This entry collects the electron affinity, ionisation energy and band gap of 10 sheets that contain sulfur. All values come from LDA calculations run in GPAW with local orbitals. Structural relaxation was done separately, with r2SCAN+D3(BJ), prior to the calculations reported here.

```
crystal,form,electron affinity (eV),ionisation energy (eV),band gap (eV)
SiS,single layer,4.585,4.77,0.18
WMoTe2S2,2 layers,4.132,5.21,1.08
Hf2Se3S,2 layers,5.416,5.82,0.40
ZrHfSe3S,single layer,5.484,5.85,0.36
WS3,3 layers,4.777,5.93,1.16
GaIn3Se3S,single layer,4.623,6.00,1.38
Bi2S3,3 layers,5.427,6.12,0.69
Hf2TiS6,single layer,5.844,6.35,0.50
ZrSn3S8,2 layers,6.186,6.71,0.52
Hf2SnS6,2 layers,5.932,6.74,0.81
```

The ionisation energy ranges from 4.77 eV for SiS to 6.74 eV for Hf2SnS6. Sorting the table by electron affinity shows the ionisation energy changing in the same direction in most cases, if not in all. Compare Hf2Se3S with GaIn3Se3S. The former has the larger electron affinity, 5.416 eV against 4.623 eV, but its ionisation energy is lower, 5.82 eV against 6.00 eV. The crystals SiS and GaIn3Se3S have nearly the same electron affinity, 4.585 eV and 4.623 eV, but their ionisation energy differs clearly, at 4.77 eV and 6.00 eV.